### Table of calculated formation energy, density and mean nearest-neighbour distance for crystals that contain selenium

For 12 crystals that contain selenium, the formation energy, density and mean nearest-neighbour distance were calculated with PW91. The calculations were performed with GPAW, and the results are collected in the table.

```json
[
  {"crystal": "LiPSe2", "structure": "Cc", "formation energy (eV/atom)": -0.54, "density (g/cm³)": 3.719, "mean nearest-neighbour distance (Å)": 2.4009},
  {"crystal": "Cr2SeS", "structure": "P3m1", "formation energy (eV/atom)": -0.28, "density (g/cm³)": 3.951, "mean nearest-neighbour distance (Å)": 2.4140},
  {"crystal": "Zn3CdSe4", "structure": "Amm2", "formation energy (eV/atom)": -0.65, "density (g/cm³)": 4.946, "mean nearest-neighbour distance (Å)": 2.4922},
  {"crystal": "LiSbSeS", "structure": "Pm", "formation energy (eV/atom)": -0.65, "density (g/cm³)": 4.233, "mean nearest-neighbour distance (Å)": 2.5625},
  {"crystal": "Cd2SeS", "structure": "P3m1", "formation energy (eV/atom)": -0.65, "density (g/cm³)": 5.045, "mean nearest-neighbour distance (Å)": 2.5909},
  {"crystal": "Cd4TeSeS2", "structure": "P3m1", "formation energy (eV/atom)": -0.58, "density (g/cm³)": 5.147, "mean nearest-neighbour distance (Å)": 2.6128},
  {"crystal": "LiSbSe2", "structure": "P2_1/m", "formation energy (eV/atom)": -0.63, "density (g/cm³)": 4.835, "mean nearest-neighbour distance (Å)": 2.6572},
  {"crystal": "TaCdSe2", "structure": "P-6m2", "formation energy (eV/atom)": -0.60, "density (g/cm³)": 7.836, "mean nearest-neighbour distance (Å)": 2.7028},
  {"crystal": "GaIn3Se4", "structure": "I-42m", "formation energy (eV/atom)": -0.48, "density (g/cm³)": 5.464, "mean nearest-neighbour distance (Å)": 2.7061},
  {"crystal": "ScAgSe2", "structure": "P4/mmm", "formation energy (eV/atom)": -0.96, "density (g/cm³)": 6.008, "mean nearest-neighbour distance (Å)": 2.7592},
  {"crystal": "GaSe", "structure": "NiAs type", "formation energy (eV/atom)": -0.38, "density (g/cm³)": 5.757, "mean nearest-neighbour distance (Å)": 2.7819},
  {"crystal": "HgPb2Se3", "structure": "P-3m1", "formation energy (eV/atom)": -0.40, "density (g/cm³)": 8.454, "mean nearest-neighbour distance (Å)": 3.0107}
]
```

Where the mean nearest-neighbour distance is larger, the density is mostly higher too. This trend is not followed by LiSbSe2 and Cd2SeS. For LiSbSe2, the mean nearest-neighbour distance is 2.6572 Å and the density is 4.835 g/cm³, while for Cd2SeS they are 2.5909 Å and 5.045 g/cm³. Thus the mean nearest-neighbour distance of LiSbSe2 is larger, but its density is lower.